Each of the 7 point defects in crystals that contain sulfur in the table was calculated with PBE in VASP, and the columns give the gap between filled and empty levels and defect formation energy that came out.

| crystal | crystal structure | defect | gap between filled and empty levels (eV) | defect formation energy (eV) |
|---|---|---|---|---|
| MgCdS2 | P3m1 | Mg vacancy, cell of 35 atoms | 0.000 | 5.848 |
| ZnGa4HgS8 | C2 | S vacancy (site 1 of 4), cell of 27 atoms | 1.782 | 2.533 |
| Sn4TeSe2S5 | Cm | S vacancy (site 3 of 4), cell of 23 atoms | 0.313 | 0.914 |
| Bi3SbS6 | – | S vacancy (site 3 of 6), sheet, cell of 29 atoms | 0.972 | 1.131 |
| Lu2CdS4 | spinel | H interstitial, cell of 29 atoms | 0.000 | 1.635 |
| Cd5HgSe4S2 | P3m1 | S vacancy (next to 4 Cd), cell of 35 atoms | 0.391 | 2.505 |
| SnPbSeS | R3m | Sn-on-Se antisite, cell of 28 atoms | 0.000 | 2.053 |

For this set of crystals there is no obvious connection between the gap between filled and empty levels and the defect formation energy. If we split the table into the 3 crystals that contain cadmium and the rest, the mean gap between filled and empty levels comes out at 0.130 eV and 0.767 eV respectively. Each defect is neutral, and its energy is counted for atoms exchanged with the pure elements.